# The calculated volume per atom and Debye temperature of a set of crystals that contain oxygen

What follows is a set of 7 crystals that contain oxygen, with the volume per atom and Debye temperature of each worked out by calculation with LDA in CP2K.

```
crystal	volume per atom (Å³)	elastic Debye temperature (K)
BPO4 (I-4)	10.14	700
PNO (I2_12_12_1)	12.05	626
BAsO4 (I-4)	10.98	495
CuO (rock salt)	8.92	422
CdO (rock salt)	12.72	358
AsNO (I2_12_12_1)	14.28	345
Ca6Ge2SO (C2/m)	23.33	322
```

The volume per atom spans the range from 8.92 Å³ for CuO to 23.33 Å³ for Ca6Ge2SO. Where the volume per atom is larger, the Debye temperature is usually lower. The trend is not without exceptions. The volume per atom of PNO is larger than that of CuO, 12.05 Å³ compared with 8.92 Å³, but the Debye temperature of PNO is higher: 626 K against 422 K.